For 7 crystals of four elements, we calculated the formation energy, maximum atomic spin moment and volume per atom. The calculations used PBE+U and were carried out in VASP. The mean atomic mass needs no simulation. Each formula determines it.

\begin{tabular}{lrrrrr}
\hline
crystal & structure & formation energy (eV/atom) & mean atomic mass (u) & max. spin moment of an atom (μB) & volume per atom (Å³) \\
\hline
VAgHgF6 & P-31c & -2.25 & 53 & 1.89 & 15.2 \\
HfNb2MnO8 & P2 & -3.15 & 46 & 4.60 & 12.3 \\
Na4VAuO5 & Cmcm & -1.75 & 38 & 1.02 & 14.0 \\
Ca2VPdO5 & P-1 & -2.44 & 35 & 1.01 & 12.2 \\
Mn2FeAsO7 & Cm & -1.78 & 32 & 4.25 & 12.8 \\
Li2V3NiO8 & P31c & -2.31 & 25 & 1.79 & 10.4 \\
VFeP2O8 & P2\_1/m & -2.50 & 25 & 4.33 & 12.1 \\
\hline
\end{tabular}

In most cases, the crystals with the larger volume per atom also show the higher mean atomic mass. Na4VAuO5 and HfNb2MnO8 go against this tendency. Na4VAuO5 has the larger volume per atom, 14.0 Å³ against 12.3 Å³. Yet its mean atomic mass is lower, 38 u against 46 u. Of all the crystals here, VAgHgF6 has the largest volume per atom, at 15.2 Å³. Li2V3NiO8 has the smallest, at 10.4 Å³.